We calculated the maximum gap near the Fermi level and maximum atomic spin moment for 9 point defects in crystals that contain zinc and collected the results in the table below. The method was LDA, and the program was GPAW. All structures had been relaxed with PBE before we ran the calculations described here.

| crystal | crystal structure | defect | max. gap near the Fermi level (eV) | max. spin moment of an atom (μB) |
|---|---|---|---|---|
| MgZnCd2Te4 | I-4 | Mg vacancy, cell of 31 atoms | 0.860 | 0.00 |
| ZnCd5Se5S | P3m1 | Cd vacancy (site 3 of 5), cell of 35 atoms | 0.277 | 0.00 |
| Zn2Al3InO8 | Cm | Al vacancy (site 1 of 3), cell of 27 atoms | 1.914 | 0.31 |
| MgZnO2 | R3m | Ni-doped, cell of 28 atoms | 0.620 | 1.50 |
| ZnF2 | rutile | 25% Ag, +1.6% biaxial strain in the (001) plane | 1.866 | 0.55 |
| CaZnF4 | I4_1/a | Zn vacancy, cell of 23 atoms | 5.480 | 0.14 |
| MgZn2CdO4 | Pm | Au-doped, cell of 32 atoms | 0.503 | 0.25 |
| MgZnSe2 | P3m1 | Mg interstitial, cell of 37 atoms | 1.220 | 0.00 |
| ZnGa2O4 | spinel | N-doped, cell of 28 atoms | 1.556 | 0.21 |

In this set of crystals, the maximum gap near the Fermi level told us little about the maximum atomic spin moment. We saw no clear pattern between them. Looking down the maximum gap near the Fermi level column, we found the largest value for the Zn vacancy in CaZnF4 (5.480 eV) and the smallest for the Cd vacancy in ZnCd5Se5S (0.277 eV).